The effective hole mass and band gap in this table belong to 8 crystals of 5 elements and result from calculations with SCAN in VASP. The structures come from an earlier relaxation with PBE, not with the method used here. Note the difference in origin: the calculations give the other values, while the formula gives the mean atomic mass.

```
crystal         structure  mean atomic mass (u)  hole mass (mₑ)  band gap (eV)
Y3Sc2Al6InN12        P31m                 33.39            1.12          2.391
Y3ScAl6In2N12        P31m                 36.30            1.27          2.205
Hf4SiGeSn2O16        Pmmm                 54.50            1.69          2.418
Al5GaIn6As2P10         P1                 56.38            0.25          1.458
CaHfTiPbO6        P-42_1m                 56.96            1.52          2.272
AlGa2In3AsP5           P1                 61.72            0.19          1.036
Hf2TiSnPb4O12        Imm2                 77.22            0.64          2.698
Cs2SnPbBr3Cl3          Pm                 93.78            0.22          1.663
```

You can see a tendency for the effective hole mass to be larger where the band gap is larger. Compare Hf2TiSnPb4O12 and CaHfTiPbO6: the band gap is 2.698 eV for Hf2TiSnPb4O12 and 2.272 eV for CaHfTiPbO6, while the effective hole mass is 0.64 mₑ and 1.52 mₑ. So Hf2TiSnPb4O12 has the larger band gap but a smaller effective hole mass.

These calculations do not tell us whether all of these crystals can be made. Some of them exist only on paper.